# Crystals of space group Amm2, computed formation energy and minimum direct gap

For 10 crystals of space group Amm2, formation energy and minimum direct gap were computed. The method was r2SCAN, and the program was the unnamed code. The table shows the results.

| crystal | formation energy (eV/atom) | minimum direct gap (eV) |
|---|---|---|
| SnPN3 | -0.092 | 2.0 |
| Al2Ga2SbP3 | -0.468 | 0.6 |
| Ba2TiPbO6 | -2.647 | 1.6 |
| Zr2TiPb3O9 | -2.649 | 3.2 |
| Nb6PbO16 | -2.762 | 2.7 |
| LiTaO3 | -2.832 | 4.2 |
| SrTi2PbO6 | -2.997 | 3.0 |
| KLaTi2O6 | -3.354 | 2.6 |
| Sr2HfTiO6 | -3.523 | 3.4 |
| SrCaHf2O6 | -3.563 | 4.8 |

The formation energy is highest for SnPN3 (-0.092 eV/atom) and lowest for SrCaHf2O6 (-3.563 eV/atom). Where the minimum direct gap is larger, the formation energy is mostly lower.

Zr2TiPb3O9 does not follow this. Its minimum direct gap is larger than that of KLaTi2O6, 3.2 eV against 2.6 eV. Yet its formation energy is higher: -2.649 eV/atom against -3.354 eV/atom. For the 3 crystals that contain strontium, the formation energy averages -3.361 eV/atom. For the remaining crystals it averages -2.115 eV/atom.